Below, 18 germanium-doped crystals are listed together with their distance to the site's neighbours and change in volume per atom. All values were computed in MACE 0.3.16 with MACE-MPA-0.

```
crystal,crystal structure,defect,mean distance to neighbours (Å),change in volume (%)
Bi3SbSe3,P2_1/m,"Ge-doped, cell of 28 atoms",2.8262,5.6
ScAlN2,P3m1,"Ge-doped, cell of 36 atoms",2.4361,4.3
MgO,rock salt,"Ge-doped, cell of 54 atoms",2.2722,1.8
Ca3PCl3,Pm-3m,"Ge-doped, cell of 28 atoms",2.9109,1.6
ScNbSi2O8,I-4m2,"Ge-doped, cell of 36 atoms",1.7498,1.4
KAlSiO4,P31c,"Ge-doped, cell of 42 atoms",1.7559,1.2
SnS2,Fd-3m,"Ge-doped, cell of 24 atoms",2.8105,1.1
ZnCu2SiS4,Pmn2_1,"Ge-doped, cell of 32 atoms",2.2681,0.9
BP,wurtzite,"Ge-doped, cell of 36 atoms",2.0445,0.9
GaAlAs2,Cm,"Ge-doped, cell of 24 atoms",2.4733,0.8
AlInP2,R3m,"Ge-doped, cell of 28 atoms",2.5371,0.8
AlGa3In2As6,P3m1,"Ge-doped, cell of 48 atoms",2.5534,0.1
MgAl2S4,Pnma,"Ge-doped, cell of 28 atoms",2.2699,0.0
MgAl,R-3m,"Ge-doped, cell of 32 atoms",3.0317,-0.1
Al3Ga4As7,C2,"Ge-doped, cell of 28 atoms",2.4976,-0.4
CaSb2O6,P-31m,"Ge-doped, cell of 72 atoms",1.9483,-0.5
TaVO5,P4/nmm,"Ge-doped, cell of 28 atoms",1.7593,-0.6
Ti2GaAs3,P-6m2,"Ge-doped, cell of 24 atoms",2.6103,-1.9
```

No clear relation between change in volume per atom and distance to the site's neighbours is apparent in this table. Separating the 5 crystals that contain oxygen from the others gives mean distances to the site's neighbours of 1.8971 Å and 2.5592 Å, respectively.